Calculated outward shift of the neighbours, defect formation energy and maximum atomic spin moment of point defects in crystals that contain tin

Listed here are 8 point defects in crystals that contain tin together with their outward shift of the neighbours, defect formation energy and maximum atomic spin moment, each obtained from a PBEsol calculation in the unnamed code.

| crystal | crystal structure | defect | mean outward shift of neighbours (Å) | defect formation energy (eV) | max. spin moment of an atom (μB) |
|---|---|---|---|---|---|
| Al4SnO8 | C2/m | Al vacancy (4-fold site), cell of 38 atoms | 0.14 | 12.332 | 0.4 |
| CoRu2Sn | Heusler | Ru-on-Sn antisite, cell of 32 atoms | -0.09 | 1.173 | 1.6 |
| Si2Ge3SnN8 | R3m | Ge vacancy, cell of 27 atoms | 0.14 | 7.427 | 0.5 |
| Ba3ZrSn2O9 | P-3m1 | Sn vacancy, cell of 44 atoms | 0.12 | 11.357 | 0.4 |
| Co3Sn2S2 | R-3m | S vacancy, cell of 27 atoms | -0.03 | 2.645 | 0.6 |
| Al2Cd3SnO8 | Cm | Al vacancy (site 2 of 2), cell of 27 atoms | 0.22 | 11.453 | 0.4 |
| Fe3Sn | Fm-3m | Sn vacancy, cell of 31 atoms | -0.49 | 0.704 | 2.7 |
| Ge15Sn | P3m1 | Ge vacancy (site 3 of 15), cell of 47 atoms | -0.45 | 2.219 | 0.0 |

Among these crystals, the Al vacancy in Al4SnO8 has the highest defect formation energy, at 12.332 eV, and the Sn vacancy in Fe3Sn the lowest, at 0.704 eV. Crystals with a higher defect formation energy mostly also have a larger outward shift of the neighbours. The Al vacancy in Al4SnO8 goes against this trend. Its defect formation energy is higher than that of the Al vacancy in Al2Cd3SnO8, 12.332 eV against 11.453 eV. Yet its outward shift of the neighbours is smaller, 0.14 Å against 0.22 Å. The 3 crystals that contain oxygen have a mean defect formation energy of 11.714 eV, and the others one of 2.834 eV. All defects here are neutral. Their energies refer to atoms exchanged with the pure elements.